### Films that contain aluminium compared by band gap and electron affinity

The table below lists the band gap and electron affinity of 11 films that contain aluminium, all calculated with PBE+D3(BJ) in SIESTA 5.4.2. The structures themselves come from an earlier relaxation with PBE, not with the method used here.

\begin{tabular}{lrrrr}
\hline
crystal & crystal structure & film & band gap (eV) & electron affinity (eV) \\
\hline
AlIn4As3P2(11-20) & R3m & 8.5 Å & 1.3 & 3.758 \\
Al3Ga2As5(100) & I-4m2 & 4.1 Å & 1.9 & 3.521 \\
Al3GaAs3P(11-20) & R3m & 4.0 Å & 2.0 & 3.510 \\
AlN(10-10) & wurtzite & 5.4 Å & 2.6 & 3.017 \\
Al2Ga3As4P(11-20) & R3m & 4.0 Å & 1.9 & 3.513 \\
Al2Ga3Sb5(100) & I-4m2 & 8.8 Å & 0.7 & 3.850 \\
Al2GaAsP2(010) & Imm2 & 5.9 Å & 0.3 & 4.838 \\
MgAlInO4(11-20) & R3m & 8.3 Å & 1.8 & 3.832 \\
GaAlSb2(010) & Pmc2\_1 & 15.2 Å & 0.7 & 3.789 \\
Al3BP4(010) & Cm & 9.3 Å & 1.5 & 3.874 \\
Al4C3(11-20) & R-3m & 6.7 Å & 1.4 & 3.200 \\
\hline
\end{tabular}

As a rule, a larger electron affinity goes along with a smaller band gap in this table, though it doesn't hold for every pair. It doesn't hold for Al3Ga2As5(100) and Al4C3(11-20). With 3.521 eV against 3.200 eV, Al3Ga2As5(100) has the larger electron affinity of the two, yet its band gap (1.9 eV) is larger than that of Al4C3(11-20) (1.4 eV).